Calculated mean nearest-neighbour distance, density and formation energy of crystals of space group Cmmm that contain palladium

For 14 crystals of space group Cmmm that contain palladium, the mean nearest-neighbour distance, density and formation energy listed here were obtained from calculations with r2SCAN, carried out in VASP 6.6.1.

```
crystal       mean nearest-neighbour distance (Å)  density (g/cm³)  formation energy (eV/atom)
CoNi4PdSi12                                 2.326             5.10                       -0.34
BaPd3O4                                     2.126             6.69                       -1.05
La4PdO8                                     2.137             7.05                       -2.97
In3Ni2Pd                                    2.659             8.64                       -0.32
Ta2PdO6                                     1.969             8.71                       -2.37
Pd2PbO3                                     2.136             8.77                       -0.60
Al3Pd5                                      2.593             8.88                       -0.84
LaNi4Pd                                     2.515             8.93                       -0.34
Pd2Ru3Si3Ge2                                2.573             9.15                       -0.27
LaNi2Pd3                                    2.637             9.49                       -0.47
LaNiPd4                                     2.665             9.78                       -0.55
In3Au2Pd                                    2.758            10.74                       -0.27
TiAuPd                                      2.731            12.13                       -0.61
AuPd3                                       2.800            13.72                       -0.04
```

At the upper end of the range in density stands AuPd3, with 13.72 g/cm³. At the lower end stands CoNi4PdSi12, with 5.10 g/cm³. The mean nearest-neighbour distance generally increases with the density. Where the density is higher, the mean nearest-neighbour distance is for the most part larger too. The tendency does not hold for Ta2PdO6 and CoNi4PdSi12. With a density of 8.71 g/cm³, Ta2PdO6 lies above CoNi4PdSi12 at 5.10 g/cm³, yet the mean nearest-neighbour distance of Ta2PdO6 is smaller, with 1.969 Å against 2.326 Å. An additional case of this kind is given by LaNi4Pd and In3Ni2Pd, for which the higher density belongs to LaNi4Pd (8.93 g/cm³, compared with 8.64 g/cm³ for In3Ni2Pd), whereas the mean nearest-neighbour distance of LaNi4Pd is smaller (2.515 Å, compared with 2.659 Å). With respect to density, Pd2PbO3 and Al3Pd5 are almost alike, at 8.77 g/cm³ and 8.88 g/cm³. With respect to mean nearest-neighbour distance, they are not: 2.136 Å against 2.593 Å.